# Table of volume per atom and density: crystals that contain aluminium

The table below lists the volume per atom and density of 19 crystals that contain aluminium, which I calculated with SevenNet-0 in SevenNet 0.13.0.

```
crystal       structure  volume per atom (Å³)  density (g/cm³)
V2AlO4             Imma                10.849             4.22
AlFe2O4            Imma                10.708             4.49
AlGa                 Cm                17.446             4.60
Al2Ga2AsP3         Fmm2                21.496             3.49
AlAu2PbO4         P-6m2                14.205            10.11
Hf4AlGaC2         P-6m2                16.778            10.33
AlGa3In6P10          C2                23.987             4.27
TaAl3        Cu3Au type                15.962             6.81
AlB2SbP2           P3m1                16.789             3.83
La2AlBiO6          C2/m                14.129             7.17
AlInO3               Cm                11.783             5.35
Al5InSb6             Cm                31.233             4.34
La2LuAlO6        P4/mmm                13.084             7.31
Al2Ni            P2_1/m                13.441             4.64
Ti3AlCu2           Pmmn                15.117             5.45
Sc3Al2InN6         P3m1                13.502             3.97
AlGaInSb3            P1                28.032             5.69
Al4AsP3             R3m                21.437             2.67
InAlN2             P3m1                13.302             5.30
```

The volume per atom and the density do not appear to be related in any clear way here. The density follows from two numbers: mean atomic mass in u over volume per atom in Å³. The factor 1.6605 converts the result to g/cm³. The volume per atom is almost equal for Hf4AlGaC2 and AlB2SbP2, 16.778 Å³ against 16.789 Å³, yet the density differs clearly, 10.33 g/cm³ against 3.83 g/cm³.